**Summary of surface energy and mean nearest-neighbour distance for films with (001) faces that contain sulfur**

For 10 films with (001) faces that contain sulfur, the surface energy and mean nearest-neighbour distance were calculated with PET-MAD-S 1.6 in UPET 0.3.1. The results are given in the following table.

| crystal | crystal structure | film | surface energy (J/m²) | mean nearest-neighbour distance (Å) |
|---|---|---|---|---|
| Ba2SrS3(001) | Immm | 13.2 Å | 0.7 | 3.0441 |
| ThS2(001) | Pnma | 4.3 Å | 0.3 | 2.8026 |
| KSbS2(001) | C2/c | 5.9 Å | 0.2 | 2.5984 |
| Hf3S4(001) | C2/m | 5.6 Å | 0.6 | 2.5560 |
| Nb5Se2S2(001) | C2/m | 6.9 Å | 0.7 | 2.5400 |
| NbS2(001) | I4_1/amd | 11.9 Å | 0.7 | 2.3898 |
| BaTiS4(001) | C2/c | 5.6 Å | 0.2 | 2.3085 |
| TiS2(001) | Fd-3m | 4.9 Å | 0.4 | 2.2880 |
| Pd4S(001) | P-42_1c | 8.3 Å | 1.4 | 2.2607 |
| TiCu4S4(001) | I-42m | 5.3 Å | 0.4 | 2.1985 |

The values of surface energy do not follow those of mean nearest-neighbour distance in any recognizable pattern here. TiS2(001) and Pd4S(001) have almost equal mean nearest-neighbour distances, 2.2880 Å and 2.2607 Å. Their surface energies, however, are clearly different: 0.4 J/m² and 1.4 J/m².